**Nitrogen vacancies: maximum shift of a host atom, outward shift of the neighbours and defect formation energy**

Below you find the maximum shift of a host atom, outward shift of the neighbours and defect formation energy of 8 nitrogen vacancies. None of these values were measured. They were calculated with r2SCAN in VASP.

\begin{tabular}{lrrrrr}
\hline
crystal & crystal structure & defect & max. shift of a host atom (Å) & mean outward shift of neighbours (Å) & defect formation energy (eV) \\
\hline
Ga2PN & P3m1 & N vacancy (site 1 of 2), cell of 31 atoms & 0.285 & 0.01 & 2.84 \\
MgSnN2 & R3m & N vacancy (next to 3 Mg and 1 Sn), cell of 27 atoms & 0.260 & 0.14 & 1.15 \\
Sc2AlIn3N6 & Pm & N vacancy (next to 2 Al, 3 In and 1 Sc), cell of 23 atoms & 0.195 & 0.03 & 2.89 \\
AlIn2N3 & P3m1 & N vacancy (site 2 of 6), cell of 35 atoms & 0.147 & -0.09 & 1.74 \\
ScAl2N3 & Cm & N vacancy (site 1 of 6), cell of 35 atoms & 0.102 & -0.07 & 4.59 \\
Zr2Hf2N3 & R3m & N vacancy (next to 3 Hf and 3 Zr), cell of 27 atoms & 0.080 & 0.03 & 3.66 \\
Hf5CN4 & R-3m & N vacancy (site 1 of 2), cell of 29 atoms & 0.073 & 0.04 & 3.74 \\
Ta2N & P-31m & N vacancy (site 1 of 2), cell of 26 atoms & 0.021 & 0.00 & 3.48 \\
\hline
\end{tabular}

Now compare the maximum shift of a host atom with the defect formation energy. Crystals with a larger maximum shift of a host atom mostly have a lower defect formation energy. This is a tendency, not a strict rule. Not every crystal follows this trend. Compare the N vacancy in ScAl2N3 with the N vacancy in Ta2N. The N vacancy in ScAl2N3 has the larger maximum shift of a host atom of the two, 0.102 Å against 0.021 Å. Yet its defect formation energy is higher, 4.59 eV against 3.48 eV. The defect formation energy is highest for the N vacancy in ScAl2N3. Its value is 4.59 eV. The defect formation energy is lowest for the N vacancy in MgSnN2. Its value is 1.15 eV. The defects are neutral. Their energies refer to exchanging atoms with the pure elements.